**Mean nearest-neighbour distance, formation energy and density of crystals that contain tin**

We calculate the mean nearest-neighbour distance, formation energy and density of 11 crystals that contain tin. We use PBE+D3 and run the calculations in CP2K. The table below shows the results. The column of mean atomic mass needs no calculation. The formula determines it.

```
crystal                mean nearest-neighbour distance (Å)  formation energy (eV/atom)  density (g/cm³)  mean atomic mass (u)
SnCO4 (P2_1)                                        1.6020                     −1.0986             4.61                  32.5
GeSnO4 (C2)                                         1.8558                     −1.3019             3.80                  42.6
SnO2 (I-42d)                                        1.9721                     −1.1915             3.80                  50.2
Si2GeSnS8 (Pmmm)                                    2.3451                     −0.2390             3.53                  42.0
Si2GeSnSe8 (Pmmm)                                   2.5162                     −0.0090             5.06                  73.3
SiGeSn2 (Pm)                                        2.5459                      0.1074             4.88                  84.5
GeSn3Se8 (P2/m)                                     2.6853                     −0.2633             5.64                  88.4
Li2Ag2Sn2Sb3As (Fmm2)                               2.6916                     −0.1239             5.69                  90.7
Ca4SnAs (I4mm)                                      3.0931                     −0.7357             3.32                  59.0
In3Sn (Fm-3m)                                       3.2863                      0.0101             7.04                 115.8
Cs4SnPI3 (P-6m2)                                    3.5051                     −1.1319             3.32                 118.0
```

At the top of the mean nearest-neighbour distance scale stands Cs4SnPI3, with 3.5051 Å. At the bottom stands SnCO4, with 1.6020 Å. The table shows a trend. The mean atomic mass is usually higher in crystals whose mean nearest-neighbour distance is larger. SiGeSn2 has a mean nearest-neighbour distance of 2.5459 Å and a mean atomic mass of 84.5 u. Ca4SnAs has a larger mean nearest-neighbour distance, 3.0931 Å. Its mean atomic mass, 59.0 u, is nonetheless lower. This pair goes against the trend.